This table gives calculated values of the mean nearest-neighbour distance and work function for 11 films with (11-20) faces that contain hafnium. The calculations used r2SCAN as implemented in the unnamed plane-wave code.

```
crystal          crystal structure    film  mean nearest-neighbour distance (Å)  work function (eV)
BaHfAs2(11-20)                R-3m  10.0 Å                                 2.80                3.33
ZrHfTiN3(11-20)               P3m1   9.4 Å                                 2.12                2.92
Hf2AlN(11-20)             P6_3/mmc   7.9 Å                                 2.30                3.28
ZrHfNbN3(11-20)               P3m1   7.9 Å                                 2.12                3.24
HfTiCN(11-20)                  R3m   6.3 Å                                 2.03                3.28
Hf3N2(11-20)                  R-3m   9.6 Å                                 2.17                3.18
HfP(11-20)                P6_3/mmc   9.1 Å                                 2.51                3.92
HfMoN2(11-20)                P-6m2   5.9 Å                                 2.06                3.88
ZrHf(11-20)                WC type   4.8 Å                                 2.97                3.24
HfB2(11-20)                 P6/mmm   6.3 Å                                 2.00                4.26
ZrHfC2(11-20)                P-6m2  10.0 Å                                 2.25                3.53
```

The mean nearest-neighbour distance does not follow the work function in any clear way for these crystals. For HfTiCN(11-20) the work function is 3.28 eV and for ZrHf(11-20) it is 3.24 eV, almost the same. Their mean nearest-neighbour distance, at 2.03 Å and 2.97 Å, is clearly different.